### Data brief: mean nearest-neighbour distance, density of states near the Fermi level, formation energy and density of crystals of space group P4/mmm

The table lists the mean nearest-neighbour distance, density of states near the Fermi level, formation energy and density of 8 crystals of space group P4/mmm, calculated with PBE in SIESTA.

```json
[
  {"crystal": "RbVO2", "mean nearest-neighbour distance (Å)": 2.46, "DOS within 0.2 eV of the Fermi level (states/eV per atom)": 0.9, "formation energy (eV/atom)": -0.6790, "density (g/cm³)": 4.600},
  {"crystal": "Al3Ag", "mean nearest-neighbour distance (Å)": 2.86, "DOS within 0.2 eV of the Fermi level (states/eV per atom)": 0.4, "formation energy (eV/atom)": -0.0151, "density (g/cm³)": 4.683},
  {"crystal": "Sr2Ni2O5", "mean nearest-neighbour distance (Å)": 2.03, "DOS within 0.2 eV of the Fermi level (states/eV per atom)": 0.9, "formation energy (eV/atom)": -1.7636, "density (g/cm³)": 5.455},
  {"crystal": "ZrVC2", "mean nearest-neighbour distance (Å)": 2.21, "DOS within 0.2 eV of the Fermi level (states/eV per atom)": 0.5, "formation energy (eV/atom)": -0.5415, "density (g/cm³)": 6.166},
  {"crystal": "TaAl3", "mean nearest-neighbour distance (Å)": 2.80, "DOS within 0.2 eV of the Fermi level (states/eV per atom)": 0.4, "formation energy (eV/atom)": -0.1014, "density (g/cm³)": 6.475},
  {"crystal": "ScNbGa2", "mean nearest-neighbour distance (Å)": 2.89, "DOS within 0.2 eV of the Fermi level (states/eV per atom)": 0.7, "formation energy (eV/atom)": -0.3934, "density (g/cm³)": 6.540},
  {"crystal": "Zn2Al3Ni5", "mean nearest-neighbour distance (Å)": 2.49, "DOS within 0.2 eV of the Fermi level (states/eV per atom)": 0.5, "formation energy (eV/atom)": -0.5260, "density (g/cm³)": 6.957},
  {"crystal": "HfTiC2", "mean nearest-neighbour distance (Å)": 2.25, "DOS within 0.2 eV of the Fermi level (states/eV per atom)": 0.1, "formation energy (eV/atom)": -0.9127, "density (g/cm³)": 9.014}
]
```

On the whole, the formation energy rises with the mean nearest-neighbour distance. Compare RbVO2 with ZrVC2: the mean nearest-neighbour distance is 2.46 Å against 2.21 Å, so larger for RbVO2, while the formation energy of RbVO2 is lower, −0.6790 eV/atom against −0.5415 eV/atom. The largest mean nearest-neighbour distance belongs to ScNbGa2 and the smallest mean nearest-neighbour distance to Sr2Ni2O5.